For 15 crystals that contain nitrogen, effective electron mass, electronic permittivity and minimum direct gap were calculated with r2SCAN using the unnamed plane-wave code. The results are listed below. Geometries come from an earlier relaxation with PBE.

```
crystal    structure  electron mass (mₑ)  electronic relative permittivity  minimum direct gap (eV)
ScGa2N3       P6_3mc               0.218                               5.9                    2.473
ZnAl6SiN8         Pm               0.303                               4.4                    4.354
GaAlN2            Cm               0.251                               4.8                    3.229
ScGa5N6         P3m1               0.203                               5.8                    2.272
Sc3Ga2N5        C2/m               0.499                               8.6                    1.947
ZrSi5N8          I-4               0.429                               5.1                    3.792
YAlN2           C2/m               0.333                               5.4                    2.397
Ge5SnN8           Pm               0.207                               5.2                    1.720
SrCaNCl          R3m               0.584                               4.3                    2.473
Hf3Si3N8        Imm2               0.501                               6.7                    1.762
Sc3In2N5        C2/m               0.577                               8.6                    2.066
Hf3Ge3N8         P-6               0.327                               5.4                    1.899
HfSi5N8          I-4               0.447                               4.9                    3.879
HfGe5N8           Pm               0.252                               5.2                    1.962
Si3N4         P6_3/m               0.496                               4.0                    5.111
```

- Mean electronic permittivity is 7.2 for the 4 crystals that contain scandium and 5.0 for the rest.
- In most pairs of crystals, the one with the higher electronic permittivity has the smaller minimum direct gap.
- The tendency does not hold for Sc3In2N5 and Ge5SnN8. With electronic permittivity values of 8.6 and 5.2, the minimum direct gap of Sc3In2N5 is larger: 2.066 eV against 1.720 eV.